# Results for crystals of space group I-4m2 that contain oxygen: band gap and formation energy

Using CP2K at the PBE level, the band gap and formation energy were computed for 11 crystals of space group I-4m2 that contain oxygen, and the table below reports them. The mean atomic mass is taken from the chemical formula and does not depend on the calculations.

| crystal | band gap (eV) | mean atomic mass (u) | formation energy (eV/atom) |
|---|---|---|---|
| Hf2TiSiO8 | 3.6 | 46.7 | -3.20 |
| NbAlO4 | 1.7 | 30.6 | -2.71 |
| YTi2TaO8 | 2.7 | 41.1 | -3.04 |
| Lu2TaNbO8 | 4.2 | 62.6 | -3.11 |
| ZrTi2GeO8 | 1.8 | 32.3 | -2.50 |
| TiWO4 | 0.0 | 49.3 | -2.39 |
| TiVO4 | 0.0 | 27.1 | -2.65 |
| Si2GeSnO8 | 0.9 | 31.3 | -1.79 |
| LaNbSi2O8 | 2.2 | 34.7 | -2.69 |
| CdCu2O3 | 0.0 | 47.9 | -0.66 |
| NbSi2BiO8 | 1.1 | 40.5 | -2.22 |

For TiVO4 and LaNbSi2O8, the formation energy is almost equal, at -2.65 eV/atom and -2.69 eV/atom, whereas the band gap is clearly different, at 0.0 eV and 2.2 eV. As a broad tendency, the crystals with a higher formation energy are the ones with a smaller band gap, though not in every case. A counterexample appears with NbSi2BiO8 and TiVO4: with -2.22 eV/atom against -2.65 eV/atom, NbSi2BiO8 has the higher formation energy, and still its band gap is larger, at 1.1 eV compared with 0.0 eV. It should be kept in mind that these results do not show whether the crystals can all be made, as some are purely theoretical.